# Crystals of space group R-3m: bulk modulus and c-axis product of resistivity and mean free path

Below are the bulk modulus and c-axis product of resistivity and mean free path of 9 crystals of space group R-3m. All values come from calculations with PBEsol in the unnamed plane-wave code.

| crystal | bulk modulus (GPa) | c-axis product of resistivity and mean free path (×10⁻¹⁶ Ω m²) |
|---|---|---|
| SrSi2 | 60.27 | 39.3 |
| ScNbC2 | 239.40 | 27.9 |
| Ti3N2 | 214.78 | 18.8 |
| HfNbSi2 | 142.25 | 17.7 |
| Sc2AsO | 123.20 | 16.0 |
| ZrTaGe2 | 140.84 | 14.3 |
| ZrTaSi2 | 143.24 | 13.3 |
| ZrTaC2 | 289.29 | 9.6 |
| Ga2AsP | 89.79 | 8.5 |

For these crystals, knowing the bulk modulus says little about the c-axis product of resistivity and mean free path. The c-axis product of resistivity and mean free path ranges from 8.5 ×10⁻¹⁶ Ω m² for Ga2AsP to 39.3 ×10⁻¹⁶ Ω m² for SrSi2.